The table lists density, longitudinal speed of sound and elastic constant C33 for 11 crystals of three elements, calculated with SevenNet-l3i5 in SevenNet 0.13.0.

<table>
<tr><th>crystal</th><th>structure</th><th>density (g/cm³)</th><th>longitudinal speed of sound (km/s)</th><th>C33 (GPa)</th></tr>
<tr><td>Sc2GaN3</td><td>P-3m1</td><td>5.10</td><td>7.6</td><td>372.19</td></tr>
<tr><td>TaNbN2</td><td>P-3m1</td><td>11.37</td><td>7.0</td><td>787.30</td></tr>
<tr><td>YGaO3</td><td>P6_3/mmc</td><td>5.36</td><td>6.8</td><td>226.04</td></tr>
<tr><td>AlIn3O6</td><td>R3</td><td>6.49</td><td>6.3</td><td>227.60</td></tr>
<tr><td>NbNi2Rh</td><td>P4/mmm</td><td>9.66</td><td>5.7</td><td>270.94</td></tr>
<tr><td>InIrO4</td><td>I4_1md</td><td>8.41</td><td>5.6</td><td>348.87</td></tr>
<tr><td>Al2SbP</td><td>P-4m2</td><td>3.38</td><td>5.5</td><td>91.32</td></tr>
<tr><td>Al4CuRu</td><td>I422</td><td>4.84</td><td>5.4</td><td>128.02</td></tr>
<tr><td>Hf2Sn3O10</td><td>R-3m</td><td>8.58</td><td>5.2</td><td>148.24</td></tr>
<tr><td>CoPt2Si6</td><td>P-3m1</td><td>7.68</td><td>4.7</td><td>197.63</td></tr>
<tr><td>Si6SnPb</td><td>P-42m</td><td>4.09</td><td>4.7</td><td>79.02</td></tr>
</table>

Broadly, a crystal with a higher elastic constant C33 also has a higher longitudinal speed of sound. An exception: InIrO4 has the higher elastic constant C33 (348.87 GPa against 226.04 GPa for YGaO3) but a lower longitudinal speed of sound (5.6 km/s against 6.8 km/s).